### Crystals that contain oxygen compared by effective hole mass and band gap

The table lists effective hole mass and band gap for 14 crystals that contain oxygen, all calculated with LDA in Quantum ESPRESSO. The crystal structures were relaxed beforehand with another method, PBEsol.

| crystal | hole mass (mₑ) | band gap (eV) |
|---|---|---|
| InFe3O6 (R3) | 1.56 | 0.3 |
| AuReO4 (I4_1/a) | 1.53 | 0.8 |
| Al2GeSnO6 (R3) | 1.64 | 1.4 |
| KAgO (I4/mmm) | 3.01 | 1.5 |
| HfSn3O8 (I-42m) | 2.25 | 1.7 |
| La2SeO2 (P-3m1) | 0.94 | 2.3 |
| MgSnO3 (R-3) | 1.81 | 2.7 |
| Pb2SeSO6 (Pm) | 1.92 | 2.8 |
| CdSe2O5 (C2/c) | 1.69 | 3.0 |
| GeO2 (P4_12_12) | 2.65 | 3.3 |
| ZrHf3O8 (P2_1) | 3.57 | 3.8 |
| SrHfO3 (I4/mcm) | 2.22 | 4.1 |
| Y2SiGeO7 (Cm) | 2.85 | 4.4 |
| SiO2 (I-42d) | 3.15 | 5.6 |

At the top of the range, ZrHf3O8 reaches an effective hole mass of 3.57 mₑ. At the bottom stands La2SeO2 with 0.94 mₑ. A tendency is clear: where the effective hole mass is larger, the band gap is mostly larger too.

Compare KAgO with CdSe2O5: KAgO has the larger effective hole mass, 3.01 mₑ against 1.69 mₑ, and still its band gap (1.5 eV) is smaller than that of CdSe2O5 (3.0 eV). The same kind of exception occurs for Al2GeSnO6 against La2SeO2. With 1.64 mₑ, Al2GeSnO6 has the larger effective hole mass of the two (0.94 mₑ for La2SeO2), while its band gap of 1.4 eV is smaller than the 2.3 eV of La2SeO2. HfSn3O8 and SrHfO3 have nearly the same effective hole mass, 2.25 mₑ and 2.22 mₑ, yet clearly different values of band gap: 1.7 eV and 4.1 eV. A mean effective hole mass of 1.52 mₑ belongs to the 3 crystals that contain selenium. For the remaining crystals it is 2.39 mₑ.